This table covers 10 films that contain germanium. For each crystal it gives the work function and density of states near the Fermi level. The values come from calculations with AM05, run in SIESTA 5.4.2. All structures had already been relaxed with PBE. This is a different method from the one used for the values.

```
crystal          crystal structure              film  work function (eV)  DOS within 0.2 eV of the Fermi level (states/eV per atom)
Y2AlGe2Sn(100)                C2/m            15.6 Å                 2.5                                                       0.44
TiSiGe(110)                   F222             8.5 Å                 3.8                                                       0.57
Ge2Sn(10-11)                 P-3m1  10.5 Å, H-capped                 4.0                                                       0.04
GePb(110)              zinc blende            18.2 Å                 4.1                                                       0.22
Ni2SiGe(100)                Pmn2_1             5.1 Å                 4.3                                                       0.53
NiSiGe(110)           half-Heusler             4.0 Å                 4.4                                                       0.43
HfTiSi2Ge2(110)               F222             6.6 Å                 4.5                                                       0.47
CoNiSiGe(010)               Pmn2_1             5.3 Å                 4.5                                                       1.06
NiPdSiGe(100)               Pmn2_1             3.4 Å                 4.6                                                       0.49
NiPtSiGe(100)                 P2_1             4.9 Å                 4.6                                                       0.36
```

The work function does not follow the density of states near the Fermi level in any clear way here. The mean work function is 4.4 eV for the 7 crystals that contain silicon. It is 3.5 eV for all other crystals.